## Films with (010) faces, calculated density of states near the Fermi level and work function

For 11 films with (010) faces, the density of states near the Fermi level and work function were computed at the vdW-DF-C09 level in SIESTA 5.4.2 and are listed here. The structures used here had been relaxed beforehand with PBEsol.

| crystal | crystal structure | film | DOS within 0.2 eV of the Fermi level (states/eV per atom) | work function (eV) |
|---|---|---|---|---|
| Ti2SiGe(010) | Cmmm | 4.3 Å | 0.47 | 3.5 |
| Zr2ZnAl2Ni(010) | C2/m | 5.7 Å | 0.83 | 3.9 |
| Al3Ag(010) | R-3m | 8.7 Å | 0.36 | 3.9 |
| ZrRuP(010) | Pnma | 7.7 Å | 0.70 | 4.0 |
| PdPtSiGe(010) | Pmc2_1 | 12.2 Å | 0.38 | 4.3 |
| HfTiSi4(010) | Amm2 | 5.4 Å | 0.81 | 4.4 |
| TiSi2(010) | Fddd | 10.2 Å | 0.56 | 4.5 |
| Cu2GeTe3(010) | – | 13 Å, Te at the surface | 0.16 | 4.6 |
| Si5C3(010) | Cm | 4.8 Å | 0.11 | 4.7 |
| TaW3(010) | Cmmm | 6.8 Å | 0.85 | 4.7 |
| RuWO4(010) | Cmmm | 3.4 Å | 1.07 | 5.9 |

Sorting the crystals by density of states near the Fermi level did not bring the work function into any clear order. We split the table into the 3 crystals that contain germanium and the rest. Their mean densities of states near the Fermi level were 0.34 states/eV per atom and 0.66 states/eV per atom. The density of states near the Fermi level ranged from 0.11 states/eV per atom for Si5C3(010) to 1.07 states/eV per atom for RuWO4(010).